**Crystals of two elements: maximum zone-centre phonon frequency without LO shift and volume per atom**

For 7 crystals of two elements, the maximum zone-centre phonon frequency without LO shift and volume per atom were computed at the PET-OMat-S level with UPET 0.3.1. The table gives the results. Unlike the other columns, the mean atomic mass comes from the formula and not from the calculations.

```
crystal,structure,"max. phonon at Γ, no LO shift (cm⁻¹)",volume per atom (Å³),mean atomic mass (u)
MgSn3,P6_3/mmc,153,26.073,95.1
Co6Ru,C2/m,236,11.298,65.0
MnCo2,I4/mcm,333,11.145,57.6
ZrZn2,cubic Laves,261,16.956,74.0
SrSi,Cmcm,352,27.866,57.9
MgF2,rutile,491,11.359,20.8
BaS,rock salt,136,33.664,84.7
```

MgF2 reaches the highest maximum zone-centre phonon frequency without LO shift in the table (491 cm⁻¹), while BaS has the lowest (136 cm⁻¹). The table shows a tendency for the maximum zone-centre phonon frequency without LO shift to drop as the mean atomic mass rises. An exception appears between MgSn3 (mean atomic mass 95.1 u, maximum zone-centre phonon frequency without LO shift 153 cm⁻¹) and BaS (mean atomic mass 84.7 u, maximum zone-centre phonon frequency without LO shift 136 cm⁻¹). The mean atomic mass is higher for MgSn3, but its maximum zone-centre phonon frequency without LO shift is higher.